### Films with (110) faces: surface energy and mean nearest-neighbour distance

This table holds surface energy and mean nearest-neighbour distance for 12 films with (110) faces. The values come from MACE-MPA-0 calculations in MACE 0.3.16.

```
crystal,crystal structure,film,surface energy (J/m²),mean nearest-neighbour distance (Å)
TiN(110),rock salt,7.4 Å,2.581,2.05
Hf2TiC2O(110),I4/mmm,9.1 Å,1.753,2.14
NiSi2(110),fluorite,9.6 Å,1.171,2.31
InCuSe2(110),I-42d,8.3 Å,0.351,2.45
Fe(110),bcc,22.0 Å,2.327,2.48
FePd(110),P4/mmm,3.8 Å,1.633,2.55
MgCdSe2(110),I-42d,10.6 Å,0.360,2.58
HfTiSi2Ge2(110),F222,8.7 Å,1.817,2.58
AlRu(110),CsCl type,4.2 Å,2.306,2.59
ScNbGa2(110),P4/mmm,10.2 Å,1.288,2.82
Ta(110),bcc,20.9 Å,2.207,2.85
Nb(110),bcc,18.5 Å,2.054,2.87
```

Mean nearest-neighbour distance and surface energy show no clear relation in this table. MgCdSe2(110) and AlRu(110) have nearly the same mean nearest-neighbour distance (2.58 Å and 2.59 Å) but clearly different surface energy: 0.360 J/m² against 2.306 J/m². The largest mean nearest-neighbour distance belongs to Nb(110), the smallest to TiN(110).